**Films with (010) faces: work function and density of states near the Fermi level**

For 13 films with (010) faces, the table gives work function and density of states near the Fermi level as calculated with PBEsol in GPAW 26.7.0.

```
crystal          crystal structure                     film  work function (eV)  DOS within 0.2 eV of the Fermi level (states/eV per atom)
MgIn2Sb(010)                    Cm                    8.2 Å               3.981                                                      0.392
SrAl2Ga2(010)                 Imm2                    8.9 Å               3.792                                                      0.439
NaHfGa8(010)                  C2/m                    4.5 Å               3.948                                                      0.451
Ni2SiGe(010)                P2_1/m                    5.1 Å               4.664                                                      0.456
CaSn(010)                     Cmcm                   11.5 Å               2.568                                                      0.470
TiTaAl6(010)                  C2/m                    7.6 Å               4.420                                                      0.636
PdPtSiGe(010)               P2_1/m                    3.6 Å               4.769                                                      0.659
Zr2ZnNiGe2(010)               Immm                    7.7 Å               4.234                                                      0.671
MoSiGe(010)                   Fdd2                    6.6 Å               4.347                                                      0.682
Ti2Cr3Mo5(010)                   –  11 Å, Ti at the surface               4.823                                                      0.863
CrMo(010)                        –  11 Å, Cr at the surface               4.657                                                      0.959
NaO2(010)                     Pnnm                    8.3 Å               4.811                                                      1.159
PtIr(010)                     Pmmn                   11.6 Å               5.686                                                      1.429
```

Crystals with a higher density of states near the Fermi level mostly have a larger work function as well. Against this tendency, Zr2ZnNiGe2(010) has a higher density of states near the Fermi level than Ni2SiGe(010) (0.671 states/eV per atom against 0.456 states/eV per atom) and yet a smaller work function (4.234 eV against 4.664 eV). The density of states near the Fermi level is highest for PtIr(010) and lowest for MgIn2Sb(010), at 1.429 states/eV per atom and 0.392 states/eV per atom.